The table below lists the outward shift of the neighbours and defect formation energy of 11 point defects in crystals that contain germanium, calculated with PET-OMat-S in UPET.

```
crystal   crystal structure                                               defect  mean outward shift of neighbours (Å)  defect formation energy (eV)
Si3Ge4C                 R3m                   Si-on-C antisite, cell of 32 atoms                                  0.27                          -2.7
Zr3Ge3N8                 C2           Ge vacancy (site 2 of 2), cell of 27 atoms                                  0.24                           4.4
Si5GeN8                 I-4           Si vacancy (site 1 of 2), cell of 27 atoms                                  0.13                          10.1
SiGe5N8                 I-4  N vacancy (next to 2 Ge and 1 Si), cell of 27 atoms                                 -0.02                           2.8
PbGeO3                  R3c                  Ge-on-Pb antisite, cell of 30 atoms                                 -0.02                           0.7
SiGe2                Pmn2_1   Si-on-Ge antisite (next to 4 Ge), cell of 24 atoms                                 -0.04                           0.0
Si3Ge                  R-3m                  Si-on-Ge antisite, cell of 32 atoms                                 -0.08                           2.4
Pt4Si3Ge             Pmn2_1           Pt vacancy (site 3 of 3), cell of 31 atoms                                 -0.11                           1.7
Ge11Pb                 P3m1          Ge vacancy (site 5 of 11), cell of 47 atoms                                 -0.15                           2.4
Si3Ge2                   Cm           Si vacancy (site 3 of 6), cell of 29 atoms                                 -0.28                           3.3
Si7Ge                 P-43m                         Ge vacancy, cell of 31 atoms                                 -0.29                           3.7
```

Of all the crystals in the table, the Si vacancy in Si5GeN8 has the highest defect formation energy (10.1 eV) and the Si-on-C antisite in Si3Ge4C has the lowest defect formation energy (-2.7 eV). Across the table, the defect formation energy does not follow the outward shift of the neighbours in any obvious way.